This table collects calculated densities of states near the Fermi level for 11 crystals that contain rhodium. The method throughout is LAK, and the program is VASP 6.6.1. The crystal structures were relaxed beforehand with r2SCAN, a different method from the one used for the values here. The mean atomic mass is not a result of the calculations. It follows directly from the chemical formula.

```
crystal    structure  mean atomic mass (u)  DOS within 0.2 eV of the Fermi level (states/eV per atom)
AuRh3           Cmmm                   126                                                      1.548
PdRh5          P-3m1                   103                                                      1.391
Zr2Rh         I4/mcm                    95                                                      1.265
CrRh3     Cu3Au type                    90                                                      0.974
RhRu2           C2/c                   102                                                      0.853
LaRh2As2      P4/nmm                    99                                                      0.605
MnRhAs         P-62m                    78                                                      0.577
PtRhMo2         Pmm2                   122                                                      0.533
CoRhAs         P-62m                    79                                                      0.524
Al3Rh           R-3m                    46                                                      0.431
CuRhAs         P-62m                    80                                                      0.384
```

The mean atomic mass and the density of states near the Fermi level tend to go together here. Where the mean atomic mass is higher, the density of states near the Fermi level is mostly higher as well. One exception is PtRhMo2. Its mean atomic mass is higher than that of Zr2Rh (122 u against 95 u), yet its density of states near the Fermi level is lower (0.533 states/eV per atom against 1.265 states/eV per atom).

LaRh2As2 and CrRh3 likewise go against the tendency. Of the two, LaRh2As2 has the higher mean atomic mass (99 u, compared with 90 u for CrRh3), and still its density of states near the Fermi level of 0.605 states/eV per atom is lower than the 0.974 states/eV per atom of CrRh3. Although the mean atomic mass of PdRh5 (103 u) is close to that of RhRu2 (102 u), their densities of states near the Fermi level are well apart, at 1.391 states/eV per atom and 0.853 states/eV per atom.